We report the band gap, electronic permittivity and static permittivity of 11 crystals of space group C2, calculated at the r2SCAN level with the unnamed code. Values of the mean atomic mass are derived from the formula rather than from the calculations.

```
crystal      band gap (eV)  mean atomic mass (u)  electronic relative permittivity  static relative permittivity
Mg2Ge2AsP3           1.662                 45.21                             8.763                         10.99
Al2Cu2TeS3           1.617                 50.60                             6.747                          8.79
Al2Ga3InP6           1.875                 46.98                             8.725                         11.03
Y2ScCu2AgO6          2.686                 46.14                             4.886                         11.50
SiGe2SnO8            3.665                 35.00                             2.759                          5.39
Cu2B2SeS3            1.805                 40.48                             8.079                          9.33
Ge2Se3S              2.118                 69.04                             6.217                          8.96
MgGa2Te2Se2          1.991                 82.41                             6.757                          9.60
Sn2SeS3              2.129                 68.76                             5.310                          8.80
B3BiO6               4.420                 33.74                             3.310                          8.56
MgZn3Se2S2           2.533                 55.31                             5.367                          8.39
```

Of the crystals considered, B3BiO6 has the largest band gap, at 4.420 eV, whereas Al2Cu2TeS3 has the smallest, at 1.617 eV. A larger band gap is, for the most part, accompanied by a lower electronic permittivity. One exception is Al2Ga3InP6 relative to Al2Cu2TeS3. The band gap is 1.875 eV for Al2Ga3InP6 and 1.617 eV for Al2Cu2TeS3, but the electronic permittivity of Al2Ga3InP6, 8.725, is higher than the 6.747 of Al2Cu2TeS3. The 3 crystals that contain oxygen have a mean band gap of 3.590 eV, compared with 1.966 eV for the remainder.